# Computed maximum atomic spin moment, density of states near the Fermi level and Fermi velocity of crystals of three elements

Calculated maximum atomic spin moment, density of states near the Fermi level and Fermi velocity for 11 crystals of three elements are given in the table. The calculations used WC as implemented in SIESTA 5.4.2.

<table>
<tr><th>crystal</th><th>structure</th><th>max. spin moment of an atom (μB)</th><th>DOS within 0.2 eV of the Fermi level (states/eV per atom)</th><th>mean Fermi velocity (×10⁵ m/s)</th></tr>
<tr><td>ZrCrN2</td><td>P-3m1</td><td>2.3</td><td>0.342</td><td>3.4</td></tr>
<tr><td>CoNiRu2</td><td>P2/m</td><td>1.7</td><td>1.653</td><td>2.3</td></tr>
<tr><td>HfFe2W</td><td>P4/mmm</td><td>1.1</td><td>0.779</td><td>3.1</td></tr>
<tr><td>CoCu2Sn</td><td>Heusler</td><td>0.9</td><td>0.809</td><td>3.7</td></tr>
<tr><td>ZrVN2</td><td>P-3m1</td><td>0.8</td><td>0.588</td><td>2.9</td></tr>
<tr><td>CoNi2Sn</td><td>F-43m</td><td>0.7</td><td>1.370</td><td>2.1</td></tr>
<tr><td>Al2CoAg</td><td>P4/mmm</td><td>0.5</td><td>0.329</td><td>6.4</td></tr>
<tr><td>AlCu2Mo</td><td>F-43m</td><td>0.5</td><td>1.068</td><td>2.1</td></tr>
<tr><td>CdCuO2</td><td>R3m</td><td>0.0</td><td>0.759</td><td>2.1</td></tr>
<tr><td>ZrCuN2</td><td>R-3m</td><td>0.0</td><td>0.889</td><td>2.9</td></tr>
<tr><td>NiCu2Ag</td><td>R-3m</td><td>0.0</td><td>0.539</td><td>5.4</td></tr>
</table>

The Fermi velocity and the density of states near the Fermi level broadly move in opposite directions. Crystals with a higher Fermi velocity mostly have a lower density of states near the Fermi level. One departure from the trend: CoCu2Sn has a higher Fermi velocity than ZrVN2 (3.7 ×10⁵ m/s versus 2.9 ×10⁵ m/s), while its density of states near the Fermi level is higher (0.809 states/eV per atom versus 0.588 states/eV per atom). A comparison of ZrCuN2 with CdCuO2 also runs against the trend. With 2.9 ×10⁵ m/s against 2.1 ×10⁵ m/s, ZrCuN2 has the higher Fermi velocity, but its density of states near the Fermi level of 0.889 states/eV per atom is higher than that of CdCuO2, which is 0.759 states/eV per atom.